The table lists gap between filled and empty levels and maximum atomic spin moment for 7 point defects in crystals that contain chlorine, calculated with HSE06@PBE in GPAW. Structures were relaxed beforehand with PBEsol.

| crystal | crystal structure | defect | gap between filled and empty levels (eV) | max. spin moment of an atom (μB) |
|---|---|---|---|---|
| BaCSNCl | P2_1/m | 12.5% As | 1.9 | 0.19 |
| Cs2LiInCl6 | Fm-3m | 8.33% O | 2.6 | 0.49 |
| NaCl | rock salt | Cl vacancy, cell of 31 atoms | 0.8 | 0.01 |
| NaClO3 | P2_1/m | Se-doped, cell of 30 atoms | 1.7 | 0.16 |
| LiCl | Immm | Cl interstitial, +1.6% biaxial strain in the (110) plane, cell of 33 atoms | 1.9 | 0.21 |
| BaCl2 | Pnma | Cl vacancy (3-fold site), cell of 23 atoms | 0.9 | 0.02 |
| BaHCl | P4/nmm | Cl vacancy, cell of 23 atoms | 1.1 | 0.02 |

The maximum atomic spin moment spans 0.01 μB (the Cl vacancy in NaCl) to 0.49 μB (Cs2LiInCl6 with 8.33% O). Where the maximum atomic spin moment is larger, the gap between filled and empty levels is larger in most cases.